Maximum atomic spin moment and gap between filled and empty levels of carbon-doped crystals: calculated values

This table gathers maximum atomic spin moment and gap between filled and empty levels for 11 carbon-doped crystals. All of them came from PBE calculations run in SIESTA.

| crystal | crystal structure | defect | max. spin moment of an atom (μB) | gap between filled and empty levels (eV) |
|---|---|---|---|---|
| Zr3Hf3N4O6 | Cm | C-doped, cell of 32 atoms | 0.415 | 0.15 |
| HfGe5N8 | Pm | C-doped, cell of 28 atoms | 0.617 | 0.69 |
| ScAlN2 | P3m1 | C-doped, cell of 36 atoms | 0.502 | 0.00 |
| InAlN2 | Cm | C-doped, cell of 36 atoms | 0.454 | 0.00 |
| YAlInN3 | P3m1 | C-doped, cell of 24 atoms | 0.478 | 0.00 |
| Ta3Al3N8 | R-3m | C-doped, cell of 28 atoms | 0.490 | 0.00 |
| Zr3Ge3N8 | R3 | C-doped, cell of 28 atoms | 0.652 | 0.71 |
| AlN | P6_3/mmc | C-doped, cell of 32 atoms | 0.333 | 0.00 |
| Si3N4 | P6_3/m | C-doped, cell of 28 atoms | 0.688 | 0.43 |
| Si2GeN4 | I-42d | C-doped, cell of 28 atoms | 0.522 | 0.92 |
| Al5GaN6 | P31m | C-doped, cell of 36 atoms | 0.524 | 0.04 |

Where the maximum atomic spin moment was larger, the gap between filled and empty levels was usually larger too. The tendency did not hold for C-doped ScAlN2 and C-doped Zr3Hf3N4O6. Although C-doped ScAlN2 had the larger maximum atomic spin moment, 0.502 μB against 0.415 μB, its gap between filled and empty levels was smaller (0.00 eV against 0.15 eV). C-doped Si2GeN4 and C-doped Al5GaN6 had nearly the same maximum atomic spin moment, 0.522 μB and 0.524 μB, but clearly different gaps between filled and empty levels: 0.92 eV and 0.04 eV. The mean gap between filled and empty levels was 0.77 eV for the 3 crystals that contain germanium and 0.08 eV for the remainder.